### Results for crystals that contain silicon: volume per atom and density

Here the calculated volume per atom and density are shown for 7 crystals that contain silicon. The values come from PBEsol calculations carried out in VASP 6.6.1. The mean atomic mass is taken from the formula of each crystal and does not come from the calculations.

| crystal | structure | volume per atom (Å³) | mean atomic mass (u) | density (g/cm³) |
|---|---|---|---|---|
| Sc2AgSiN4 | P-6m2 | 12.261 | 35 | 4.8 |
| WSi3Pb3O12 | R3 | 16.392 | 57 | 5.8 |
| TaNbSi2C4 | P-42m | 12.238 | 47 | 6.4 |
| SiGeSn2Pb2 | P3m1 | 31.959 | 125 | 6.5 |
| Zr4SiN3 | P2/m | 13.745 | 54 | 6.6 |
| Ta3Si4Ge2C5 | Cm | 12.280 | 61 | 8.3 |
| VW3Si4Ge4 | Imm2 | 13.961 | 84 | 10.0 |

The volume per atom ranges from 12.238 Å³ for TaNbSi2C4 to 31.959 Å³ for SiGeSn2Pb2. The mean atomic mass mostly follows the volume per atom, so that a larger volume per atom tends to come with a higher mean atomic mass. TaNbSi2C4 and Sc2AgSiN4 are one counterexample. The volume per atom of Sc2AgSiN4 (12.261 Å³) is larger than that of TaNbSi2C4 (12.238 Å³), but the mean atomic mass of Sc2AgSiN4 (35 u) is lower than that of TaNbSi2C4 (47 u).